### Numerical results for crystals that contain aluminium: density, shear modulus, elastic constant C44 and elastic constant C33

Calculations with PBEsol in VASP gave the density, shear modulus, elastic constant C44 and elastic constant C33 of 10 crystals that contain aluminium, which the table reports.

\begin{tabular}{lrrrr}
\hline
crystal & density (g/cm³) & shear modulus (GPa) & C44 (GPa) & C33 (GPa) \\
\hline
ScAl2GaN4 (P4mm) & 4.95 & 170.99 & 213.23 & 391.03 \\
GaAlN2 (R3m) & 4.74 & 111.65 & 95.11 & 414.34 \\
ZrZn2Al (P4/mmm) & 6.37 & 75.05 & 84.52 & 186.80 \\
Al3Ru3W2 (P-6m2) & 10.92 & 72.65 & 49.81 & 425.71 \\
Al5RhMo2 (P4/mmm) & 6.05 & 67.26 & 88.63 & 242.10 \\
Al2PN (P-4m2) & 2.78 & 59.36 & 84.03 & 160.95 \\
Al6P5N (P31m) & 2.50 & 49.33 & 39.97 & 196.38 \\
Y3Mg2Al (P-3m1) & 3.79 & 30.75 & 27.07 & 120.91 \\
AlHgSbSe (R3m) & 6.14 & 21.60 & 19.74 & 95.73 \\
AlInHgSe4 (I-4) & 5.75 & 16.36 & 25.35 & 45.09 \\
\hline
\end{tabular}

In the table, the density of Al3Ru3W2 (10.92 g/cm³) is the highest, and that of Al6P5N (2.50 g/cm³) the lowest. Within this table, knowing the elastic constant C33 of a crystal does not indicate its density. Averaged over the 4 crystals that contain nitrogen, the density is 3.74 g/cm³. For the remaining crystals it is 6.50 g/cm³.